# Calculated longitudinal speed of sound and heat capacity at 300 K of crystals that contain magnesium

For 16 crystals that contain magnesium, the table gives the longitudinal speed of sound and heat capacity at 300 K as we calculate them with PET-OMAD-S, using UPET. We take the mean atomic mass from the formula, not from the calculations.

```
crystal,structure,longitudinal speed of sound (km/s),mean atomic mass (u),isobaric heat capacity at 300 K (J/(K·mol of atoms))
MgTe2,Pa-3,3.670,93.17,24
Na4Mg3ZnAs4,I-42m,4.263,44.16,24
Mg4GePb,P4/mmm,4.333,62.84,24
MgCd3Te4,P-43m,3.203,108.99,24
MgCd3Te4,P-4m2,3.221,108.99,24
Mg6SbAs3,Cm,4.480,49.24,24
MgNiBi,half-Heusler,3.917,97.33,24
MgZn2Te3,I-4m2,3.665,89.64,24
MgCdTe2,P3m1,3.343,97.98,24
Mg8SiGe3,Pm-3m,5.902,36.70,24
MgZn2Se3,I-4m2,4.295,65.33,24
MgSnAs2,I-42d,4.154,73.21,23
Mg3ZnSe4,Cm,4.292,56.77,23
MgO,wurtzite,7.778,20.15,18
MgScB4,Pmmm,10.671,18.75,16
Mg3TiB8,P6/mmm,10.941,17.27,16
```

- We see longitudinal speed of sound and mean atomic mass move in opposite directions in most rows: a crystal with a higher longitudinal speed of sound usually has a lower mean atomic mass.
- Mg4GePb and Na4Mg3ZnAs4 go against this tendency. The longitudinal speed of sound of Mg4GePb is higher (4.333 km/s against 4.263 km/s), yet its mean atomic mass is higher (62.84 u against 44.16 u).
- The longitudinal speed of sound ranges from 3.203 km/s for MgCd3Te4 (P-43m) to 10.941 km/s for Mg3TiB8.